We calculated the Fermi velocities of 7 crystals that contain boron with LDA in VASP and give the results in the table. The crystal structures were relaxed beforehand with PBEsol, a different method from the one used for these values. Unlike the other columns, the mean atomic mass comes from the formula, not from the calculations.

| crystal | mean Fermi velocity (×10⁵ m/s) | mean atomic mass (u) |
|---|---|---|
| CoNiB2 (Amm2) | 3.4 | 34.8 |
| MoB (Cmcm) | 5.9 | 53.4 |
| AlBSbAs (P3m1) | 5.3 | 58.6 |
| TaB2 (P6/mmm) | 9.1 | 67.5 |
| CrB (Cmcm) | 3.3 | 31.4 |
| MnB (Cmcm) | 2.2 | 32.9 |
| FeB (Cmcm) | 2.3 | 33.3 |

No crystal here has a Fermi velocity above that of TaB2, which is 9.1 ×10⁵ m/s, and none has one below that of MnB, which is 2.2 ×10⁵ m/s. The Fermi velocity and the mean atomic mass tend to go together. A higher Fermi velocity usually comes with a higher mean atomic mass. MoB and AlBSbAs go the other way. Although the Fermi velocity of MoB is higher (5.9 ×10⁵ m/s versus 5.3 ×10⁵ m/s), its mean atomic mass of 53.4 u is lower than the 58.6 u found for AlBSbAs.